We calculated the shear modulus and density of 6 crystals of space group P1 with SevenNet-l3i5, using SevenNet. The results are listed below.

| crystal | shear modulus (GPa) | density (g/cm³) |
|---|---|---|
| Na4Mg2SeS3 | 11.75 | 2.01 |
| NaLi3B4O8 | 23.84 | 2.04 |
| Cd4SiGe3As4P4 | 21.79 | 4.76 |
| ScAl5WO12 | 73.39 | 4.94 |
| Ti2TaVO8 | 72.30 | 5.64 |
| NbWMo2Si4Ge4 | 94.97 | 8.19 |

Crystals with a higher density mostly have a higher shear modulus as well. Cd4SiGe3As4P4 and NaLi3B4O8 run counter to this tendency. The density of Cd4SiGe3As4P4 (4.76 g/cm³) exceeds that of NaLi3B4O8 (2.04 g/cm³), whereas the shear modulus of Cd4SiGe3As4P4 (21.79 GPa) is lower than that of NaLi3B4O8 (23.84 GPa). NbWMo2Si4Ge4 has the highest density in the table, 8.19 g/cm³, and Na4Mg2SeS3 has the lowest density, 2.01 g/cm³.